Formation energy, volume per atom and density in a set of crystals of space group Pnma

The table below gives the formation energy, volume per atom and density of 12 crystals of space group Pnma, calculated with PET-OMAD-S in UPET. The mean atomic mass is not a calculated result but follows directly from the chemical formula.

```
crystal  formation energy (eV/atom)  mean atomic mass (u)  volume per atom (Å³)  density (g/cm³)
MgH2                          -0.15                   8.8                  8.11            1.797
Ru2Si                         -0.43                  76.7                 12.83            9.930
PdSi                          -0.63                  67.3                 14.53            7.688
Rh2Sn                         -0.39                 108.2                 15.45           11.627
PdGe                          -0.52                  89.5                 15.81            9.404
CuAgS                         -0.12                  67.8                 16.84            6.687
LiAgS                         -0.61                  49.0                 17.83            4.560
LiMgP                         -0.75                  20.7                 17.85            1.929
PdSn                          -0.58                 112.6                 18.88            9.902
Sc2PbS4                       -1.58                  60.8                 20.93            4.822
K2Se3                         -0.81                  63.0                 28.98            3.611
TlPbBr3                       -0.98                 130.3                 32.15            6.729
```

The volume per atom ranges from 8.11 Å³ for MgH2 up to 32.15 Å³ for TlPbBr3. As a rule, though not without exceptions, the crystals with a larger volume per atom are those with a lower formation energy. CuAgS and Ru2Si illustrate an exception: the volume per atom of CuAgS (16.84 Å³) is larger than that of Ru2Si (12.83 Å³), but the formation energy of CuAgS (-0.12 eV/atom) is higher than that of Ru2Si (-0.43 eV/atom). PdGe and PdSi also run against the tendency, in that the larger volume per atom belongs to PdGe (15.81 Å³, against 14.53 Å³ for PdSi), while the formation energy of PdGe, -0.52 eV/atom, is higher than the -0.63 eV/atom found for PdSi. The volume per atom increases steadily through the series PdSi 14.53 Å³, PdGe 15.81 Å³, PdSn 18.88 Å³, which differs only in one element taken from successive rows of the same group.